## Computed distance to the site's neighbours and change in volume per atom across point defects in crystals that contain germanium

The table lists distance to the site's neighbours and change in volume per atom for 10 point defects in crystals that contain germanium, all calculated with PET-OMat-S in UPET.

```
crystal,crystal structure,defect,mean distance to neighbours (Å),change in volume (%)
SiGe6Sn5,P3m1,6.67% Sb,2.7676,0.516
CdCu2GeS4,Pmn2_1,6.25% Br,2.7052,2.226
Si5Ge3Sn2,R3m,11.1% As,2.5837,0.191
Si3Ge7,R3m,"Al-doped, cell of 30 atoms",2.4758,0.854
MnCo2Ge,Heusler,"Fe-doped, cell of 32 atoms",2.4705,-0.297
SiGe2C,Pmm2,6.25% P,2.3947,1.788
Si3Ge,Pmma,"P-doped, cell of 32 atoms",2.3679,-0.572
Si3Ge5Sn2,R3m,5% C,2.1495,-3.220
Si4GeC3,P-43m,25% P,2.0941,0.149
Si5GeN8,I-4,"Hf-doped, cell of 28 atoms",2.0287,4.133
```

Hf-doped Si5GeN8 has the largest change in volume per atom, at 4.133 %. Si3Ge5Sn2 with 5% C has the smallest, at −3.220 %. No clear trend links the change in volume per atom to the distance to the site's neighbours here. Mean change in volume per atom: −0.838 % for the 3 crystals that contain tin, 1.183 % for the rest.